Crystals that contain magnesium: volume per atom, band gap and density of states near the Fermi level

The table below holds the volume per atom, band gap and density of states near the Fermi level for 10 crystals that contain magnesium. All values are computed with PBEsol in Quantum ESPRESSO 7.5.

| crystal | volume per atom (Å³) | band gap (eV) | DOS within 0.2 eV of the Fermi level (states/eV per atom) |
|---|---|---|---|
| MgSiSb2 (R3m) | 30.368 | 0.0 | 0.357 |
| Mg2HgO3 (I4/mmm) | 11.512 | 0.0 | 0.057 |
| Li2MgPb (Heusler) | 19.126 | 0.0 | 0.247 |
| MgZr2Ti (P4/mmm) | 20.893 | 0.0 | 0.934 |
| CaMgCuO3 (Imm2) | 11.107 | 0.0 | 0.118 |
| MgHfCu2S4 (P-3m1) | 20.030 | 0.0 | 0.442 |
| Mg2AgH3O (P4/mmm) | 11.209 | 0.0 | 0.076 |
| MgCuSb (half-Heusler) | 19.448 | 0.0 | 0.141 |
| MgAuN (half-Heusler) | 13.892 | 0.0 | 0.277 |
| Mg4Sc (I4/m) | 22.597 | 0.0 | 0.790 |

Crystals with a higher density of states near the Fermi level mostly have a larger volume per atom as well. This does not hold for MgZr2Ti and MgSiSb2: MgZr2Ti has the higher density of states near the Fermi level of the two, 0.934 states/eV per atom against 0.357 states/eV per atom, and still the smaller volume per atom, 20.893 Å³ against 30.368 Å³.

Some of the crystals in this data set exist only on paper, and calculations like these do not show which of them can be made.